## Results for crystals of three elements: density of states at the Fermi level and Fermi velocity

For 6 crystals of three elements, the table gives the density of states at the Fermi level and Fermi velocity. These are calculated values, obtained with PBE in Elk. All calculations start from structures relaxed with PBEsol. The column with the mean atomic mass needs no calculation, since it follows from the formula.

| crystal | structure | DOS at the Fermi level (states/eV per atom) | mean atomic mass (u) | mean Fermi velocity (×10⁵ m/s) |
|---|---|---|---|---|
| LiMoO2 | R-3m | 0.236 | 34 | 7.422 |
| AlGaC | half-Heusler | 0.300 | 36 | 10.171 |
| TiAlW | P-6m2 | 0.448 | 86 | 5.054 |
| V2CO | R-3m | 0.512 | 32 | 4.223 |
| ZnAlC | half-Heusler | 0.543 | 35 | 6.974 |
| HfNbNi2 | P4/mmm | 1.045 | 97 | 3.440 |

As a rule, the density of states at the Fermi level is lower where the Fermi velocity is higher, with some exceptions. One exception is AlGaC, with a Fermi velocity of 10.171 ×10⁵ m/s and a density of states at the Fermi level of 0.300 states/eV per atom, compared with LiMoO2, with a Fermi velocity of 7.422 ×10⁵ m/s and a density of states at the Fermi level of 0.236 states/eV per atom. Its Fermi velocity is higher, but its density of states at the Fermi level is higher. In this table, AlGaC has the highest Fermi velocity, at 10.171 ×10⁵ m/s, and HfNbNi2 the lowest, at 3.440 ×10⁵ m/s. Taking only the 3 crystals that contain aluminium, the mean Fermi velocity is 7.400 ×10⁵ m/s. The remaining crystals average 5.028 ×10⁵ m/s.